Using GPAW with HSE06@PBE, the minimum direct gap and ionisation energy were calculated for each of 7 films with (001) faces that contain silicon, and the table records the results. The calculations started from structures that had been relaxed with PBE.

```
crystal,crystal structure,film,minimum direct gap (eV),ionisation energy (eV)
ZrSiO4(001),I4_1/a,8.0 Å,6.17,8.68
SiO2(001),P4_12_12,5.3 Å,5.24,9.34
SiGeO4(001),P2_1/c,7.1 Å,4.87,8.54
Si3GeO8(001),Immm,9.2 Å,4.03,8.86
Si2SnO6(001),C2/c,10.2 Å,3.07,8.66
SiGe4(001),C2/m,"11.0 Å, H-capped",1.83,5.11
Si(001),diamond,"13.7 Å, H-capped",1.65,5.26
```

The ionisation energy was highest for SiO2(001) and lowest for SiGe4(001), with values of 9.34 eV and 5.11 eV. The table showed a tendency for the ionisation energy to be higher in crystals whose minimum direct gap was larger. For ZrSiO4(001) compared with SiO2(001), the tendency was reversed. The minimum direct gap was 6.17 eV against 5.24 eV, while the ionisation energy was 8.68 eV against 9.34 eV, so ZrSiO4(001) had the larger minimum direct gap and still the lower ionisation energy.